### Mean nearest-neighbour distance and work function of films with (10-10) faces from calculation

In what follows, 15 films with (10-10) faces are compared by their mean nearest-neighbour distance and work function, all calculated with PBE in VASP 6.6.1.

```
crystal         crystal structure                     film  mean nearest-neighbour distance (Å)  work function (eV)
Na2MgPb(10-10)           P6_3/mmc                   17.8 Å                                 3.12                 3.3
Hf(10-10)                     hcp                   16.6 Å                                 3.10                 3.9
AgAu(10-10)                  R-3m                    5.9 Å                                 2.84                 4.8
In3SbP2(10-10)                  –  10 Å, Sb at the surface                                 2.80                 4.8
Ir(10-10)                     hcp                   11.9 Å                                 2.69                 5.5
Al2Si(10-10)            CdI2 type                    7.4 Å                                 2.68                 4.1
NiPtTe2(10-10)              P-3m1                    7.2 Å                                 2.67                 4.5
NiAuSn2(10-10)              P-3m1                   10.8 Å                                 2.63                 4.3
Ru(10-10)                     hcp                    9.4 Å                                 2.62                 4.8
ZnNiSn2(10-10)              P-3m1                    3.7 Å                                 2.56                 4.3
Zr2TaN3(10-10)                  –   8 Å, Ta at the surface                                 2.21                 3.8
Ta2C(10-10)             CdI2 type                    8.1 Å                                 2.15                 3.7
HfTiN2(10-10)               P-3m1                    8.0 Å                                 2.15                 4.0
Mo2N(10-10)              P6_3/mmc                    7.5 Å                                 2.12                 4.7
HfTa2O6(10-10)              P-3m1                    9.4 Å                                 2.03                 4.1
```

No clear connection between the work function and the mean nearest-neighbour distance appears in these data.